Minimum direct gap and effective hole mass of crystals that contain titanium

For 7 crystals that contain titanium the table gives minimum direct gap and effective hole mass, each value calculated at the revPBE level with FLEUR. The starting point is a set of structures relaxed with PBEsol, a different method from the one behind these results.

```
crystal             minimum direct gap (eV)  hole mass (mₑ)
TiSiC2 (P-4m2)                          0.3             0.8
TiSiC2 (P3m1)                           1.1             0.3
BaTiPbO4 (I4mm)                         2.1             0.8
Mg4TiN4 (P-43m)                         2.7             1.3
HfTiPb2O6 (P4/mmm)                      1.7             0.5
TiO2 (I4_1/amd)                         2.5             1.5
ZrTiPb2O6 (P4/mmm)                      1.7             0.5
```

Mg4TiN4 comes out with the largest minimum direct gap in the table, 2.7 eV, while TiSiC2 (P-4m2) has the smallest, 0.3 eV. Looking across the table, a larger effective hole mass tends to come with a larger minimum direct gap. Compare TiSiC2 (P-4m2) with HfTiPb2O6. The effective hole mass is larger for TiSiC2 (P-4m2) (0.8 mₑ against 0.5 mₑ), but the minimum direct gap of TiSiC2 (P-4m2) is smaller (0.3 eV against 1.7 eV).